For 14 crystals that contain oxygen, the table gives the band gap, density and volume per atom, as calculated with PW91 in ABINIT 10.8.3.

| crystal | band gap (eV) | density (g/cm³) | volume per atom (Å³) |
|---|---|---|---|
| SiO2 (P3_221) | 5.760 | 2.48 | 13.40 |
| ZnO (rock salt) | 0.798 | 6.72 | 10.06 |
| BaZrO3 (cubic perovskite) | 3.180 | 6.08 | 15.11 |
| GeO2 (P4_2/mnm) | 1.175 | 5.94 | 9.75 |
| GeO2 (rutile) | 1.175 | 5.94 | 9.75 |
| SiO2 (rutile) | 5.190 | 4.18 | 7.96 |
| SnPbO3 (cubic perovskite) | 1.081 | 8.91 | 13.93 |
| LiNbO3 (R3c) | 3.505 | 4.52 | 10.87 |
| KNbO3 (Amm2) | 2.169 | 4.47 | 13.36 |
| KNbO3 (R3m) | 2.419 | 4.48 | 13.34 |
| ZnO (wurtzite) | 0.757 | 5.52 | 12.24 |
| ScNbO4 (P-4m2) | 1.911 | 5.17 | 10.80 |
| ZnCd3O4 (P-43m) | 0.000 | 6.23 | 15.54 |
| SiO2 (P4_12_12) | 5.593 | 2.13 | 15.59 |

Of all entries, SnPbO3 has the highest density and SiO2 (P4_12_12) the lowest: 8.91 g/cm³ and 2.13 g/cm³. In most cases, the crystal with the higher density has the smaller band gap. BaZrO3 and ZnO (wurtzite) go against this. BaZrO3 has the higher density (6.08 g/cm³ against 5.52 g/cm³), yet its band gap is larger: 3.180 eV against 0.757 eV. Mean density: 2.93 g/cm³ for the 3 crystals that contain silicon, 5.82 g/cm³ for the rest.